Calculated values, HSEsol in the unnamed plane-wave code: minimum direct gaps for 16 crystals that contain indium, one row per crystal. Before these runs, the structures were relaxed with r2SCAN. I took the mean atomic mass from the formula, not from the calculations.

```json
[
  {"crystal": "GaIn2N3 (I-4m2)", "mean atomic mass (u)": 56.90, "minimum direct gap (eV)": 0.97},
  {"crystal": "AlInCu2O4 (P-3m1)", "mean atomic mass (u)": 41.61, "minimum direct gap (eV)": 3.30},
  {"crystal": "GaIn5N6 (P31m)", "mean atomic mass (u)": 60.66, "minimum direct gap (eV)": 0.91},
  {"crystal": "GaIn3N4 (Pm)", "mean atomic mass (u)": 58.78, "minimum direct gap (eV)": 0.99},
  {"crystal": "Sc2InN3 (P-3m1)", "mean atomic mass (u)": 41.13, "minimum direct gap (eV)": 2.60},
  {"crystal": "LiInSnO4 (Pmc2_1)", "mean atomic mass (u)": 43.50, "minimum direct gap (eV)": 3.63},
  {"crystal": "Sc4AlInN6 (C2/m)", "mean atomic mass (u)": 33.81, "minimum direct gap (eV)": 2.78},
  {"crystal": "MgIn2O4 (spinel)", "mean atomic mass (u)": 45.42, "minimum direct gap (eV)": 3.44},
  {"crystal": "Y2Sc2Ga2InN7 (Imm2)", "mean atomic mass (u)": 44.29, "minimum direct gap (eV)": 2.22},
  {"crystal": "InAgSe2 (I-42d)", "mean atomic mass (u)": 95.16, "minimum direct gap (eV)": 0.80},
  {"crystal": "In5Sb2AsP2 (Cm)", "mean atomic mass (u)": 95.45, "minimum direct gap (eV)": 0.33},
  {"crystal": "CsInMoS4 (F-43m)", "mean atomic mass (u)": 67.42, "minimum direct gap (eV)": 1.84},
  {"crystal": "ScInCu2O4 (P-3m1)", "mean atomic mass (u)": 43.86, "minimum direct gap (eV)": 3.02},
  {"crystal": "GaInAu2O4 (C2/m)", "mean atomic mass (u)": 80.31, "minimum direct gap (eV)": 1.17},
  {"crystal": "Li2GaInO4 (C2/m)", "mean atomic mass (u)": 32.80, "minimum direct gap (eV)": 4.67},
  {"crystal": "ScAl2InN4 (P4/mmm)", "mean atomic mass (u)": 33.72, "minimum direct gap (eV)": 2.14}
]
```

Of all rows, Li2GaInO4 shows the largest minimum direct gap, at 4.67 eV. The smallest minimum direct gap belongs to In5Sb2AsP2, at 0.33 eV. As a rough rule, a higher mean atomic mass comes with a smaller minimum direct gap in these crystals. One exception is MgIn2O4: its mean atomic mass is higher than that of ScAl2InN4 (45.42 u against 33.72 u), yet its minimum direct gap is larger (3.44 eV against 2.14 eV). There is one more case of this kind. Although the mean atomic mass of LiInSnO4 (43.50 u) is higher than that of Sc4AlInN6 (33.81 u), the minimum direct gap of LiInSnO4 is larger, 3.63 eV compared with 2.78 eV for Sc4AlInN6.